## Values of maximum atomic spin moment and density of states near the Fermi level in point defects in crystals that contain iron

Calculations with LDA, run in CP2K, provide the maximum atomic spin moment and density of states near the Fermi level of the 8 point defects in crystals that contain iron below. The crystal structures come from an earlier relaxation with a different method, PBEsol.

| crystal | crystal structure | defect | max. spin moment of an atom (μB) | DOS within 0.4 eV of the Fermi level (states/eV per atom) |
|---|---|---|---|---|
| FeBi2 | I4/mcm | Cd-doped, cell of 24 atoms | 2.66 | 0.877 |
| AlFe3 | Cu3Au type | Fe-on-Al antisite, cell of 32 atoms | 2.68 | 0.765 |
| Fe3Ge | P6_3/mmc | Ni-doped, cell of 24 atoms | 2.26 | 0.800 |
| YFe2Si2 | I4/mmm | In-doped, cell of 25 atoms | 0.00 | 0.933 |
| YFe3 | R-3m | 3.7% Co | 2.27 | 1.000 |
| Fe9Co7 | Pm-3m | 11.1% Mn | 2.81 | 0.709 |
| FeNi3 | Cu3Au type | 25% Zn | 2.90 | 0.783 |
| Fe11Si5 | Pm-3m | Ge-doped, cell of 32 atoms | 2.72 | 0.833 |

As a rule, the maximum atomic spin moment is smaller where the density of states near the Fermi level is higher, with some exceptions. Against the trend, the maximum atomic spin moment of Cd-doped FeBi2 is larger than that of Ni-doped Fe3Ge, 2.66 μB against 2.26 μB, although its density of states near the Fermi level is higher, 0.877 states/eV per atom against 0.800 states/eV per atom.